The following table gathers calculated net spin moments per atom for 8 crystals of three elements. The calculations were performed in VASP 6.6.1 at the r2SCAN level. All structures had been relaxed beforehand at the PBEsol level. The mean atomic mass is not a result of the calculations but follows directly from the chemical formula.

```
crystal   structure  mean atomic mass (u)  net moment per atom (μB)
CoNiH2       P4/mmm                 29.91                      0.41
Ti4CrN3    P6_3/mmc                 35.69                      0.38
TiFe2O4      spinel                 31.94                      1.14
HfMn6Sn6     P6/mmm                 93.88                      1.08
CoRuSn2      P6/mmm                 99.36                      0.51
MnReSb8          P1                121.52                      0.24
Co2NiIr      P2_1/m                 92.19                      1.24
Co5NiRu2     P4/mmm                 69.44                      1.28
```

Within this table, the net spin moment per atom and the mean atomic mass show no clear relation to one another.